The following table contains volumes per atom for 8 crystals of space group P4/mmm. The values were calculated with VASP at the PBE level. Mean atomic masses are obtained from the formulas alone and were not calculated.

| crystal | volume per atom (Å³) | mean atomic mass (u) |
|---|---|---|
| Pb | 34.4 | 207 |
| W3Mo | 16.1 | 162 |
| PtB | 13.3 | 103 |
| InCd4O | 21.4 | 97 |
| ZrTa2N4 | 11.8 | 73 |
| ScTiSe4 | 22.4 | 68 |
| Ca3Ge | 32.9 | 48 |
| Mg3B | 21.0 | 21 |

The largest volume per atom in the table is found for Pb (34.4 Å³), the smallest for ZrTa2N4 (11.8 Å³). Within this set of crystals, the mean atomic mass shows no evident dependence on the volume per atom. A close match in the volume per atom is found between InCd4O and Mg3B (21.4 Å³ and 21.0 Å³). Their mean atomic masses, 97 u and 21 u, are clearly apart.